The following table holds the c-axis product of resistivity and mean free path, formation energy and elastic constant C33 of 9 crystals that contain nickel. All values come from calculations with PBEsol in the unnamed code.

| crystal | structure | c-axis product of resistivity and mean free path (×10⁻¹⁶ Ω m²) | formation energy (eV/atom) | C33 (GPa) |
|---|---|---|---|---|
| In2Ni3Cu | P-6m2 | 10.4 | −0.0483 | 219 |
| NiCuSn | I4mm | 9.8 | −0.0537 | 238 |
| NiIrGe | P4/nmm | 9.1 | −0.1778 | 371 |
| Ti3Ni2 | P-3m1 | 10.7 | −0.1381 | 183 |
| Ni2Ir2SiGe | P4mm | 9.9 | −0.3505 | 391 |
| Ta2Ni | I4/mcm | 8.4 | −0.2527 | 401 |
| AlNiRuMo | P4mm | 17.1 | −0.3063 | 291 |
| NiRuGe | P4/nmm | 15.6 | −0.1385 | 343 |
| Ti2NiMo | P4/mmm | 14.4 | −0.2872 | 286 |

The elastic constant C33 spans from 183 GPa for Ti3Ni2 to 401 GPa for Ta2Ni. The formation energy and the elastic constant C33 tend to run in opposite directions: where the formation energy is higher, the elastic constant C33 is usually lower.

NiIrGe departs from this tendency. Its formation energy is higher than that of AlNiRuMo (−0.1778 eV/atom against −0.3063 eV/atom), but its elastic constant C33 is higher (371 GPa against 291 GPa). The formation energy barely separates Ti3Ni2 (−0.1381 eV/atom) from NiRuGe (−0.1385 eV/atom), while the elastic constant C33 does: 183 GPa against 343 GPa. The mean elastic constant C33 is 368 GPa among the 3 crystals that contain germanium and 270 GPa among the others.